**Films with (11-20) faces and their minimum direct gap and electron affinity**

The table below lists the minimum direct gap and electron affinity of 13 films with (11-20) faces, as calculated with LDA in VASP 6.6.1.

```
crystal          crystal structure                    film  minimum direct gap (eV)  electron affinity (eV)
MgSnN2(11-20)                  R3m                   6.7 Å                      0.4                     4.9
In3AsP2(11-20)                P3m1                   6.3 Å                      0.7                     4.9
GaInN2(11-20)                    –  8 Å, In at the surface                      0.8                     4.9
In4As3N(11-20)                 R3m                  10.2 Å                      0.4                     4.8
LiNbO3(11-20)                  R3c                   7.6 Å                      2.6                     4.8
In3As2N(11-20)                P3m1                   8.0 Å                      0.6                     4.7
Cd2TeSe(11-20)                P3m1                   8.8 Å                      1.5                     4.3
AlGa2Sb3(11-20)               P3m1                   4.3 Å                      1.3                     4.0
GaAlAs2(11-20)                 R3m                   4.0 Å                      1.8                     4.0
MgSnTeS(11-20)                 R3m                  14.2 Å                      1.1                     3.8
CsICl2(11-20)                 R-3m                  15.0 Å                      2.2                     3.8
Si(11-20)                 P6_3/mmc         7.6 Å, H-capped                      1.8                     3.5
K2BrCl(11-20)                 R-3m                   8.8 Å                      4.1                     1.8
```

In general, a larger minimum direct gap goes together with a smaller electron affinity. Compare LiNbO3(11-20) with MgSnTeS(11-20). The minimum direct gap is larger for LiNbO3(11-20) (2.6 eV, against 1.1 eV), while the electron affinity of LiNbO3(11-20) is larger (4.8 eV, against 3.8 eV). Averaged over the 4 crystals that contain nitrogen, the minimum direct gap is 0.6 eV. For the remaining crystals the mean is 1.9 eV.